Calculated volume per atom and shear modulus of crystals of the ReO3 type

The table below gives the volume per atom and shear modulus of 10 crystals of the ReO3 type, as calculated with PET-OMAD-S in UPET 0.3.1.

| crystal | volume per atom (Å³) | shear modulus (GPa) |
|---|---|---|
| WSe3 | 29.1 | 29.46 |
| WS3 | 25.0 | 39.10 |
| BiF3 | 23.1 | 22.30 |
| YF3 | 20.3 | 29.16 |
| ScF3 | 16.3 | 41.97 |
| WO3 | 13.8 | 125.01 |
| MoO3 | 13.6 | 115.15 |
| ReO3 | 13.2 | 132.89 |
| OsO3 | 13.0 | 130.89 |
| AlF3 | 11.8 | 74.76 |

The highest shear modulus in the table is found for ReO3 (132.89 GPa), and the lowest for BiF3 (22.30 GPa). A tendency can be seen for the volume per atom to be smaller where the shear modulus is higher.

An exception is seen with WSe3 and BiF3: WSe3 has the higher shear modulus (29.46 GPa against 22.30 GPa), yet its volume per atom (29.1 Å³) is larger than that of BiF3 (23.1 Å³). When one element is exchanged for heavier members of the same group, as in WO3 125.01 GPa, WS3 39.10 GPa, WSe3 29.46 GPa, the shear modulus falls at each step.